For 14 crystals that contain indium, the following table gives the volume per atom, elastic constant C12 and Drude plasma energy as calculated with PBEsol in the unnamed plane-wave code.

<table>
<tr><th>crystal</th><th>volume per atom (Å³)</th><th>C12 (GPa)</th><th>Drude plasma energy (eV)</th></tr>
<tr><td>InAuPd (half-Heusler)</td><td>20.34</td><td>117</td><td>7.48</td></tr>
<tr><td>InAuSn2 (P4/mmm)</td><td>23.27</td><td>67</td><td>8.72</td></tr>
<tr><td>Sc3InO (Pm-3m)</td><td>16.95</td><td>64</td><td>3.50</td></tr>
<tr><td>SrMg2AlIn (I4mm)</td><td>26.21</td><td>41</td><td>4.80</td></tr>
<tr><td>InAu2Sn (P-6m2)</td><td>22.06</td><td>87</td><td>6.74</td></tr>
<tr><td>Y3Mg2In (P-3m1)</td><td>26.00</td><td>31</td><td>2.59</td></tr>
<tr><td>InCuAu (half-Heusler)</td><td>19.58</td><td>100</td><td>8.24</td></tr>
<tr><td>SrMg2InGe (I4mm)</td><td>25.01</td><td>27</td><td>4.15</td></tr>
<tr><td>InNi3Sn2 (P6/mmm)</td><td>16.78</td><td>100</td><td>4.44</td></tr>
<tr><td>In2CuAg (P3m1)</td><td>19.20</td><td>64</td><td>8.11</td></tr>
<tr><td>InAu2Pd (P3m1)</td><td>17.49</td><td>116</td><td>6.31</td></tr>
<tr><td>InMo3 (P4/mmm)</td><td>16.65</td><td>169</td><td>3.63</td></tr>
<tr><td>In2CuRh (P4/mmm)</td><td>16.30</td><td>125</td><td>5.67</td></tr>
<tr><td>YIn3 (Cu3Au type)</td><td>23.79</td><td>44</td><td>6.45</td></tr>
</table>

InAuSn2 has the highest Drude plasma energy in the table, 8.72 eV, and Y3Mg2In has the lowest, 2.59 eV. The table shows no clear relation between the Drude plasma energy and the elastic constant C12. Averaged over the 5 crystals that contain gold, the Drude plasma energy is 7.50 eV, compared with 4.82 eV for the rest.